The table that follows gathers 6 sheets that contain germanium together with their electron affinity and effective electron mass. The values are not measured but calculated, with r2SCAN+rVV10 as implemented in VASP 6.6.1.

| crystal | form | electron affinity (eV) | electron mass (mₑ) |
|---|---|---|---|
| GeO | 3 layers | 3.630 | 0.392 |
| GeSnSb4Te8 | 2 layers | 4.246 | 0.086 |
| GeBi2Te4 | 2 layers | 4.150 | 0.101 |
| GeSnS3 | single layer | 3.632 | 0.513 |
| GeBiSbTe4 | single layer | 4.178 | 0.111 |
| GeH | single layer | 3.429 | 0.066 |

Between effective electron mass and electron affinity the table shows no evident connection.